The table below lists the outward shift of the neighbours, gap between filled and empty levels, maximum shift of a host atom and defect formation energy of 8 point defects in crystals that contain hafnium, all calculated with PBEsol in VASP.

| crystal | crystal structure | defect | mean outward shift of neighbours (Å) | gap between filled and empty levels (eV) | max. shift of a host atom (Å) | defect formation energy (eV) |
|---|---|---|---|---|---|---|
| HfGeSn2O8 | Immm | Sn vacancy, cell of 23 atoms | 0.16 | 0.00 | 0.6 | 11.4 |
| Sr2HfSnO6 | I4/m | Sr vacancy, cell of 29 atoms | 0.14 | 0.00 | 0.3 | 9.2 |
| ZrHfSi2O8 | I-4m2 | O vacancy (site 2 of 2), cell of 35 atoms | -0.24 | 2.61 | 0.3 | 5.7 |
| HfSi3Ge2N8 | C2 | Ge vacancy, cell of 27 atoms | -0.29 | 0.94 | 1.2 | 5.2 |
| HfSiSe | Pmmn | Se-on-Hf antisite, −1% biaxial strain in the (100) plane, cell of 24 atoms | 0.08 | 0.00 | 0.2 | 4.2 |
| Hf3N4 | I-43d | N vacancy, cell of 27 atoms | 0.00 | 0.00 | 0.1 | 3.5 |
| HfTiO4 | P2_1/m | Ti-on-Hf antisite, cell of 24 atoms | -0.09 | 3.07 | 0.2 | 1.2 |
| Hf3Ti3N4O6 | Cm | Ti-on-Hf antisite (site 2 of 3), cell of 48 atoms | -0.07 | 1.88 | 0.1 | 0.9 |

Broadly speaking, crystals whose outward shift of the neighbours is larger mostly have a smaller gap between filled and empty levels. One exception is the Ti-on-Hf antisite in HfTiO4 against the Ge vacancy in HfSi3Ge2N8: the Ti-on-Hf antisite in HfTiO4 has the larger outward shift of the neighbours (-0.09 Å against -0.29 Å), yet its gap between filled and empty levels is larger, at 3.07 eV compared with 0.94 eV. Of the crystals in the table, 5 contain oxygen. Their mean gap between filled and empty levels is 1.51 eV, while that of the others is 0.31 eV. These are neutral defects. Their energies assume that atoms are exchanged with the pure elements.